# Calculated elastic constant C44, minimum optical phonon frequency, bulk modulus and Young's modulus for crystals of two elements

The table lists elastic constant C44, minimum optical phonon frequency, bulk modulus and Young's modulus for 10 crystals of two elements, all calculated with SevenNet-l3i5 in SevenNet 0.13.0.

| crystal | structure | C44 (GPa) | min. optical phonon at Γ (cm⁻¹) | bulk modulus (GPa) | Young's modulus (GPa) |
|---|---|---|---|---|---|
| Re2W3 | R-3m | 81 | 106.43 | 339.0 | 246.52 |
| TiRh7 | Fm-3m | 131 | 46.33 | 251.0 | 236.00 |
| SiO2 | P4_12_12 | 72 | 27.99 | 15.8 | 65.66 |
| Si5Sn7 | P3m1 | 12 | 18.62 | 53.3 | 41.63 |
| Fe3Sb | Cu3Au type | 35 | 61.05 | 133.3 | 102.13 |
| Nb2C | CdI2 type | 58 | 162.61 | 204.5 | 205.56 |
| Mn3Ga | Pm-3n | 67 | 105.00 | 220.5 | 193.63 |
| Pt2Si | antifluorite | 29 | 127.36 | 208.2 | 48.80 |
| Si7Sn5 | P3m1 | 24 | 31.88 | 58.3 | 68.67 |
| Ir3Si | Cu3Au type | 112 | -109.32 | 345.6 | 253.59 |

Most crystals with a higher Young's modulus have a higher bulk modulus too, but the trend is not strict. The trend fails for Fe3Sb and Pt2Si. Although the Young's modulus of Fe3Sb is higher (102.13 GPa, against 48.80 GPa), its bulk modulus is lower, at 133.3 GPa against 208.2 GPa.

Any negative frequency in the table above is an imaginary mode, so the structure is not stable as it stands.